Here are 9 crystals of space group R3m that contain arsenic with their volume per atom and formation energy. The values come from PET-MAD-S 1.6 calculations run in UPET 0.3.1. Mean atomic mass comes from the formula alone, not from the calculations.

```
crystal      volume per atom (Å³)  formation energy (eV/atom)  mean atomic mass (u)
Ga2B3As5                    17.06                       -0.05                  54.6
AlB4As5                     15.35                       -0.06                  44.5
Al3GaSb3As                  27.68                       -0.31                  73.9
Ga2In2As3P                  24.96                       -0.37                  78.1
Al2Ga2InAs5                 23.95                       -0.48                  68.3
GaAl3As4                    22.89                       -0.57                  56.3
Rb2Li2AsBr                  37.98                       -0.84                  56.6
K2Li2AsBr                   33.73                       -0.90                  41.2
Na2Li2AsBr                  25.45                       -0.97                  35.8
```

Crystals with a higher formation energy mostly have a smaller volume per atom, though not in every case. Compare Al3GaSb3As and GaAl3As4: Al3GaSb3As has a formation energy of -0.31 eV/atom and GaAl3As4 one of -0.57 eV/atom, so Al3GaSb3As has the higher formation energy. Its volume per atom is larger, though: 27.68 Å³ for Al3GaSb3As, 22.89 Å³ for GaAl3As4. For the 3 crystals that contain bromine, the volume per atom averages 32.39 Å³. The others average 21.98 Å³. Rb2Li2AsBr has the largest volume per atom in the table at 37.98 Å³, and AlB4As5 the smallest at 15.35 Å³. Down one group: Na2Li2AsBr 25.45 Å³, K2Li2AsBr 33.73 Å³, Rb2Li2AsBr 37.98 Å³. The volume per atom increases at each step.